Calculated shear modulus, bulk modulus and density for crystals of space group Imm2 that contain oxygen

Here we have 9 crystals of space group Imm2 that contain oxygen, and for each one the table lists the shear modulus, bulk modulus and density, which we calculated with rigid-ion Morse in LAMMPS 22 Jul 2025.

| crystal | shear modulus (GPa) | bulk modulus (GPa) | density (g/cm³) |
|---|---|---|---|
| Mg2Zn3O5 | 35 | 138.7 | 4.555 |
| Zn2NiO3 | 37 | 148.9 | 5.603 |
| MgZn6O7 | 37 | 146.8 | 5.349 |
| SrSc2TiO6 | 61 | 136.5 | 4.260 |
| TiZn2Ni2SiO8 | 86 | 177.3 | 5.353 |
| CaMgTi2O6 | 96 | 185.9 | 3.924 |
| Mg3ZnCoO5 | 102 | 170.7 | 4.879 |
| Mg2Zn2CoO5 | 104 | 174.8 | 5.660 |
| Ti2SiGeO8 | 138 | 252.5 | 4.641 |

A crystal with a higher shear modulus here usually also has a higher bulk modulus, though it isn't a strict rule. If you compare Mg3ZnCoO5 with TiZn2Ni2SiO8, it goes against the trend. Mg3ZnCoO5 has the higher shear modulus (102 GPa against 86 GPa), and still its bulk modulus (170.7 GPa) is lower than that of TiZn2Ni2SiO8 (177.3 GPa). We can write down one more exception with Mg2Zn2CoO5 and CaMgTi2O6. The shear modulus is higher for Mg2Zn2CoO5, 104 GPa compared with 96 GPa for CaMgTi2O6. For bulk modulus, though, the value of Mg2Zn2CoO5, 174.8 GPa, is lower than the value of CaMgTi2O6, 185.9 GPa. Take the 4 crystals that contain titanium. Their mean shear modulus is 95 GPa. For the remaining crystals it's 63 GPa. For shear modulus, the two ends are Ti2SiGeO8 at 138 GPa and Mg2Zn3O5 at 35 GPa. So a word of caution: whether every crystal here can be made is not something these calculations show, and a few are known only on paper.